### A table of crystals that contain silicon and their mean nearest-neighbour distance, minimum optical phonon frequency and maximum zone-centre phonon frequency without LO shift

UPET was used to compute the mean nearest-neighbour distance, minimum optical phonon frequency and maximum zone-centre phonon frequency without LO shift of 18 crystals that contain silicon with PET-MAD-S 1.6. The table collects the results. One column needs no calculation. The mean atomic mass comes straight from the formula.

| crystal | structure | mean nearest-neighbour distance (Å) | min. optical phonon at Γ (cm⁻¹) | mean atomic mass (u) | max. phonon at Γ, no LO shift (cm⁻¹) |
|---|---|---|---|---|---|
| Na2SrSiS4 | I-42m | 2.393 | 59.26 | 36 | 498.6 |
| Ti6Nb2Si7Ge | Pmmm | 2.591 | -76.58 | 46 | 400.3 |
| Li6SiTe | Pmmm | 2.508 | -74.86 | 25 | 471.1 |
| LaSi2 | I4_1/amd | 2.620 | 103.18 | 65 | 393.5 |
| Hf3Si3P8 | Imm2 | 2.345 | 44.14 | 62 | 504.7 |
| HfPtSi2 | Pmn2_1 | 2.577 | 75.53 | 107 | 373.4 |
| ZrSiC2 | Cm | 1.961 | 72.50 | 36 | 995.4 |
| SiGe | R3m | 2.384 | 99.33 | 50 | 462.1 |
| Si7Ge2Sn | R3m | 2.383 | 49.30 | 46 | 494.1 |
| SiGe | Amm2 | 2.381 | 77.48 | 50 | 467.1 |
| BeSiN2 | P-6m2 | 1.681 | -411.29 | 16 | 1063.8 |
| ZrSiC2 | R3m | 1.973 | 156.46 | 36 | 777.0 |
| HfTi7Si8 | Pmmm | 2.617 | 12.61 | 46 | 393.3 |
| ZrPtSi | Pnma | 2.577 | 72.60 | 105 | 365.7 |
| SiSnC3 | R3m | 1.855 | 76.00 | 37 | 1129.7 |
| Si7Ge5 | Cm | 2.378 | 69.81 | 47 | 481.6 |
| Hf2TaNbSi4 | Pmmm | 2.636 | -126.58 | 93 | 368.1 |
| Hf3WSi2 | C2 | 2.624 | 84.35 | 129 | 405.1 |

The maximum zone-centre phonon frequency without LO shift ranges from 365.7 cm⁻¹ for ZrPtSi up to 1129.7 cm⁻¹ for SiSnC3. Sort the crystals by mean nearest-neighbour distance, and the maximum zone-centre phonon frequency without LO shift mostly falls as you go.

Not every crystal fits. Hf3WSi2 has a larger mean nearest-neighbour distance than ZrPtSi, 2.624 Å against 2.577 Å. Yet its maximum zone-centre phonon frequency without LO shift is higher, 405.1 cm⁻¹ against 365.7 cm⁻¹. A further case involves Na2SrSiS4 and SiGe (Amm2). With a mean nearest-neighbour distance of 2.393 Å, Na2SrSiS4 is ahead of SiGe (Amm2), which has 2.381 Å. But the maximum zone-centre phonon frequency without LO shift of Na2SrSiS4 comes to 498.6 cm⁻¹, and that of SiGe (Amm2) to 467.1 cm⁻¹. So the maximum zone-centre phonon frequency without LO shift of Na2SrSiS4 is higher. 3 crystals in the table contain carbon. Their mean maximum zone-centre phonon frequency without LO shift is 967.4 cm⁻¹. For the rest, it is 476.2 cm⁻¹.

A minus sign in this table has a special meaning. It marks an imaginary phonon frequency. Such a frequency tells us the structure cannot stay stable as it is.